The volume per atom and density of crystals that contain fluorine

The following table holds results for 8 crystals that contain fluorine, namely their volume per atom and density. These were computed with PBE+D3(BJ) in the unnamed code.

```
crystal  structure  volume per atom (Å³)  density (g/cm³)
BeF           R-3m                   8.9             2.61
CaF4        I4/mmm                  14.6             2.63
C4F           R-3m                   7.7             2.90
PF2         P6/mmm                  11.3             3.38
HgC4F6         P-1                  15.4             3.55
Y2CF2        P-3m1                  14.7             5.16
CdF2      fluorite                  13.4             6.19
Ag2ClF        R-3m                  17.4             6.45
```

At 6.45 g/cm³, the density of Ag2ClF is the highest in this set, while BeF has the lowest density, 2.61 g/cm³. In this table, a larger volume per atom mostly goes along with a higher density. PF2 and CaF4 are one counterexample. The volume per atom of CaF4 (14.6 Å³) is larger than that of PF2 (11.3 Å³), but the density of CaF4 (2.63 g/cm³) is lower than that of PF2 (3.38 g/cm³). Likewise, HgC4F6 has a larger volume per atom than CdF2 (15.4 Å³ and 13.4 Å³), while its density is lower than that of CdF2 (3.55 g/cm³ and 6.19 g/cm³). The density of a crystal follows from two quantities: the mean atomic mass and the volume per atom. Dividing the first, in u, by the second, in Å³, and multiplying by 1.6605 yields g/cm³.